**Crystals of two elements and their elastic constant C12, elastic constant C13 and shear modulus**

We ran PBE calculations in GPAW for 9 crystals of two elements. The table shows the resulting elastic constant C12, elastic constant C13 and shear modulus.

| crystal | structure | C12 (GPa) | C13 (GPa) | shear modulus (GPa) |
|---|---|---|---|---|
| TlSe | I4/mcm | 15 | 11 | 8.96 |
| Li9Ge4 | P6_3/mmc | 31 | -3 | 25.21 |
| Ge3C | P3m1 | 58 | 46 | 47.16 |
| LiAl3 | I4/mmm | 27 | 41 | 35.29 |
| CrSi2 | P6_422 | 70 | 109 | 158.18 |
| Si5Sn | P31m | 42 | 29 | 51.34 |
| In2O3 | P-3m1 | 149 | 91 | 23.94 |
| In2S3 | R-3c | 64 | 45 | 22.66 |
| NbN | I4_1md | 138 | 134 | 232.79 |

Li9Ge4 has the lowest elastic constant C13 of all entries. NbN has the highest elastic constant C13. As a rule, a higher elastic constant C12 comes with a higher elastic constant C13. There may be exceptions. Compare Li9Ge4 (elastic constant C12 31 GPa, elastic constant C13 -3 GPa) with TlSe (elastic constant C12 15 GPa, elastic constant C13 11 GPa). Li9Ge4 has the higher elastic constant C12, yet the lower elastic constant C13.